The following table contains the formation energy and volume per atom of 9 crystals of space group I-4. All values are calculated, using PBEsol in ABINIT 10.8.3.

| crystal | formation energy (eV/atom) | volume per atom (Å³) |
|---|---|---|
| BaCaW2O8 | -2.6712 | 14.669 |
| CaMo2PbO8 | -2.2105 | 13.762 |
| Al2HgS4 | -0.8495 | 22.176 |
| AlInCu2S4 | -0.6723 | 19.376 |
| AlInCu2Se4 | -0.4963 | 22.699 |
| Li8PH2N | -0.4573 | 11.775 |
| Ga2CuAgSe4 | -0.4240 | 22.908 |
| SiPbS4 | -0.3306 | 25.622 |
| ZnAu2GeTe4 | -0.0786 | 29.385 |

The volume per atom ranges from 11.775 Å³ for Li8PH2N to 29.385 Å³ for ZnAu2GeTe4. A larger volume per atom generally goes together with a higher formation energy in this table. Comparing Al2HgS4 with Li8PH2N gives a counterexample. The volume per atom is larger for Al2HgS4 (22.176 Å³ against 11.775 Å³), while the formation energy is lower (-0.8495 eV/atom against -0.4573 eV/atom).

Not all of the crystals considered need be obtainable in practice. Calculations of this kind do not decide the matter, and some exist only on paper.